**Crystals of space group P-4m2: computed mean nearest-neighbour distance and Young's modulus**

Below you find the mean nearest-neighbour distance and Young's modulus for 11 crystals of space group P-4m2. The numbers are calculated values. We used PET-OMAD-S in UPET 0.3.1.

| crystal | mean nearest-neighbour distance (Å) | Young's modulus (GPa) |
|---|---|---|
| CsKMgTe2 | 3.176 | 19.80 |
| CsKMgSe2 | 2.974 | 26.44 |
| CsKMgS2 | 2.858 | 27.16 |
| YScPt2Sb2 | 2.766 | 137.87 |
| NaLi2AgS2 | 2.593 | 36.69 |
| NaW7 | 2.589 | 248.24 |
| Al4Cu11Ag | 2.563 | 127.89 |
| Si7Ge8Sn | 2.416 | 102.92 |
| CdZnS2 | 2.382 | 65.37 |
| Zn2SeO | 2.129 | 79.15 |
| SiSnC2 | 1.982 | 250.18 |

- The Young's modulus spans a range from 19.80 GPa for CsKMgTe2 to 250.18 GPa for SiSnC2.
- Crystals with a larger mean nearest-neighbour distance tend to have a lower Young's modulus.
- Take YScPt2Sb2 and CdZnS2. The mean nearest-neighbour distance of YScPt2Sb2 is larger, 2.766 Å against 2.382 Å. But its Young's modulus is higher, 137.87 GPa against 65.37 GPa.